Each of the 8 films with (11-20) faces that contain arsenic below is given with its ionisation energy, electron affinity and band gap. These were calculated with PBE in GPAW. All calculations start from structures relaxed with r2SCAN.

```json
[
  {"crystal": "BaAgAs(11-20)", "crystal structure": "P6_3/mmc", "film": "9.0 Å", "ionisation energy (eV)": 3.33, "electron affinity (eV)": 2.91, "band gap (eV)": 0.419},
  {"crystal": "Al3AsPN(11-20)", "crystal structure": "P3m1", "film": "3.7 Å", "ionisation energy (eV)": 5.35, "electron affinity (eV)": 3.70, "band gap (eV)": 1.651},
  {"crystal": "Al2InAs3(11-20)", "crystal structure": "P3m1", "film": "6.2 Å", "ionisation energy (eV)": 5.26, "electron affinity (eV)": 4.75, "band gap (eV)": 0.504},
  {"crystal": "AlGaBAs3(11-20)", "crystal structure": "P3m1", "film": "7.7 Å", "ionisation energy (eV)": 4.98, "electron affinity (eV)": 4.13, "band gap (eV)": 0.855},
  {"crystal": "AlGaInAs3(11-20)", "crystal structure": "P3m1", "film": "8.2 Å", "ionisation energy (eV)": 4.99, "electron affinity (eV)": 3.78, "band gap (eV)": 1.206},
  {"crystal": "KSn2AsBr2(11-20)", "crystal structure": "P-6m2", "film": "8.3 Å", "ionisation energy (eV)": 4.13, "electron affinity (eV)": 3.50, "band gap (eV)": 0.626},
  {"crystal": "PbSbAsO6(11-20)", "crystal structure": "P312", "film": "5.2 Å", "ionisation energy (eV)": 6.25, "electron affinity (eV)": 3.32, "band gap (eV)": 2.927},
  {"crystal": "Al2GaAs3(11-20)", "crystal structure": "P3m1", "film": "10.1 Å", "ionisation energy (eV)": 5.08, "electron affinity (eV)": 4.23, "band gap (eV)": 0.847}
]
```

Of these crystals, PbSbAsO6(11-20) has the largest band gap, at 2.927 eV. BaAgAs(11-20) has the smallest band gap, at 0.419 eV. A higher ionisation energy goes with a larger band gap in most cases here. Not every pair fits. For Al2InAs3(11-20) the ionisation energy is 5.26 eV, for AlGaBAs3(11-20) it is 4.98 eV, so Al2InAs3(11-20) has the higher ionisation energy. Its band gap, 0.504 eV, is still smaller than that of AlGaBAs3(11-20), 0.855 eV. For ionisation energy, Al3AsPN(11-20) and Al2InAs3(11-20) are close, at 5.35 eV and 5.26 eV. For band gap they are far apart, at 1.651 eV and 0.504 eV.